Band gap, mean nearest-neighbour distance and effective hole mass in a set of crystals that contain sodium

Here are band gap, mean nearest-neighbour distance and effective hole mass for 16 crystals that contain sodium. Every value was calculated with PBE, using Quantum ESPRESSO.

```
crystal      structure  band gap (eV)  mean nearest-neighbour distance (Å)  hole mass (mₑ)
NaLiSe2           P3m1          0.310                               2.6777            1.01
NaLiSeS           P3m1          0.623                               2.5676            1.35
NaCrSe2           C2/m          0.677                               2.6751            0.50
NaInSe2           R-3m          0.969                               2.8659            0.62
NaBiO2            C2/m          1.585                               2.2037            5.07
Na6IBrO2        P4/mmm          1.906                               2.5228            1.37
Na2TaNbO6         P4/m          1.970                               2.1044            1.71
NaTlI2          P4/mmm          2.189                               3.5886            0.66
Na2HI           P4/mmm          2.743                               3.0205            1.32
Na3ICl2          P-3m1          2.955                               2.9588            0.79
KNaLi2I2Cl2        R3m          3.433                               2.9157            0.82
NaMgBO3           C2/c          3.632                               1.6935            1.61
Na2LaYO4          C2/m          3.810                               2.3727            1.51
NaLaHf2O6        I-42m          4.063                               2.1827            1.26
KNaTa2O6            R3          4.513                               2.0610            4.10
CsNaCl2           R-3m          4.604                               3.0934            1.42
```

Crystals with a larger effective hole mass mostly have a smaller mean nearest-neighbour distance, though not in every case. CsNaCl2 goes against this: its effective hole mass is larger than that of NaCrSe2 (1.42 mₑ against 0.50 mₑ), yet its mean nearest-neighbour distance is larger, 3.0934 Å against 2.6751 Å. The same thing happens with NaBiO2 and NaMgBO3. Although NaBiO2 has a larger effective hole mass (5.07 mₑ vs. 1.61 mₑ), its mean nearest-neighbour distance is larger, with 2.2037 Å for NaBiO2 against 1.6935 Å for NaMgBO3. NaTlI2 has the largest mean nearest-neighbour distance here (3.5886 Å), and NaMgBO3 the smallest (1.6935 Å).